Using UPET at the PET-MAD-S 1.6 level, I obtained the maximum zone-centre phonon frequency without LO shift and mean nearest-neighbour distance for 12 crystals of space group P-3m1 that contain antimony, as tabulated below. The mean atomic mass in the table is not a result of the calculations but follows directly from each formula.

| crystal | max. phonon at Γ, no LO shift (cm⁻¹) | mean nearest-neighbour distance (Å) | mean atomic mass (u) |
|---|---|---|---|
| BaCa2Sb2 | 185.3 | 3.244 | 92 |
| SrSn2Sb2 | 124.6 | 3.066 | 114 |
| Ag2AuSb | 148.2 | 2.903 | 134 |
| BaSrMg4Sb4 | 259.6 | 3.002 | 81 |
| Ba2NbSbS6 | 362.3 | 2.675 | 68 |
| Mg3Sb2 | 249.9 | 2.881 | 63 |
| LiSbTe2 | 233.9 | 3.029 | 96 |
| Ba2NbSbSe6 | 259.0 | 2.807 | 96 |
| Sb3Se2S | 196.6 | 2.918 | 93 |
| CaZn2Sb2 | 181.8 | 2.791 | 83 |
| CaPb2Sb2 | 119.5 | 3.196 | 140 |
| CaBe2Sb2 | 394.4 | 2.643 | 60 |

- I find the highest maximum zone-centre phonon frequency without LO shift for CaBe2Sb2 and the lowest for CaPb2Sb2, at 394.4 cm⁻¹ and 119.5 cm⁻¹ respectively.
- Crystals with a higher mean atomic mass tend to have a lower maximum zone-centre phonon frequency without LO shift.
- An exception is found for Ba2NbSbSe6 and CaZn2Sb2: the mean atomic mass of Ba2NbSbSe6 is higher (96 u against 83 u), yet its maximum zone-centre phonon frequency without LO shift is higher (259.0 cm⁻¹ against 181.8 cm⁻¹).
- The tendency fails as well for BaSrMg4Sb4 against Mg3Sb2: the mean atomic mass is higher for BaSrMg4Sb4 (81 u vs. 63 u), but the maximum zone-centre phonon frequency without LO shift of BaSrMg4Sb4 is higher (259.6 cm⁻¹ vs. 249.9 cm⁻¹).